# The formation energy and density of states near the Fermi level of crystals that contain indium from calculation

Gathered in the table are 9 crystals that contain indium, together with their formation energy and density of states near the Fermi level as calculated with VASP 6.6.1 using PBEsol.

```
crystal    structure  formation energy (eV/atom)  DOS within 0.2 eV of the Fermi level (states/eV per atom)
In2NiCl4      I4/mmm                      -0.711                                                      0.246
GaIn3Te4         P-1                      -0.265                                                      0.430
InNi2Sb       Pmn2_1                      -0.195                                                      0.380
InCdAu2Sn      P-6m2                      -0.194                                                      0.352
In2Ag3Au3       Pmm2                      -0.022                                                      0.261
In4Ag3          Amm2                      -0.007                                                      0.350
In3AsPN         P3m1                       0.036                                                      0.121
Ga2InSb2N       P3m1                       0.283                                                      0.284
InMo3          Fm-3m                       0.368                                                      0.809
```

Within this table, the density of states near the Fermi level and the formation energy show no clear relation to each other. The highest formation energy in the set belongs to InMo3 (0.368 eV/atom), and the lowest to In2NiCl4 (-0.711 eV/atom).